### Electron affinity, band gap and ionisation energy in films that contain aluminium

Here we collect the electron affinity, band gap and ionisation energy of 10 films that contain aluminium. The values come from calculations with LDA, run in SIESTA 5.4.2. These calculations start from structures relaxed beforehand with PBE.

| crystal | crystal structure | film | electron affinity (eV) | band gap (eV) | ionisation energy (eV) |
|---|---|---|---|---|---|
| ScAlO3(001) | Pnma | 7.5 Å | 3.187 | 3.572 | 6.8 |
| AlGaO3(10-11) | R-3 | 8.1 Å | 5.000 | 2.496 | 7.5 |
| Al4C3(11-20) | R-3m | 5.0 Å | 4.559 | 0.216 | 4.8 |
| TaAlO4(110) | C2/m | 7.2 Å | 3.668 | 3.834 | 7.5 |
| AlGa2As3(11-20) | P3m1 | 10.2 Å | 4.340 | 0.826 | 5.2 |
| InAlSb2(11-20) | R3m | 6.8 Å | 4.651 | 0.224 | 4.9 |
| GaAlAs2(100) | P-4m2 | 14.3 Å | 4.354 | 0.830 | 5.2 |
| AlAs(110) | zinc blende | 6.1 Å | 5.147 | 0.295 | 5.4 |
| Y2Sc3AlN6(010) | C2/m | 9.7 Å | 2.021 | 0.702 | 2.7 |
| GaAlN2(11-20) | R3m | 6.3 Å | 4.024 | 1.991 | 6.0 |

The band gap is largest for TaAlO4(110), at 3.834 eV. It is smallest for Al4C3(11-20), at 0.216 eV. There is a trend between the band gap and the ionisation energy. Crystals with a larger band gap mostly show a higher ionisation energy. Y2Sc3AlN6(010) and InAlSb2(11-20) break the pattern. The band gap is 0.702 eV for Y2Sc3AlN6(010) and 0.224 eV for InAlSb2(11-20). The ionisation energy is 2.7 eV for Y2Sc3AlN6(010) and 4.9 eV for InAlSb2(11-20), so that of Y2Sc3AlN6(010) is lower.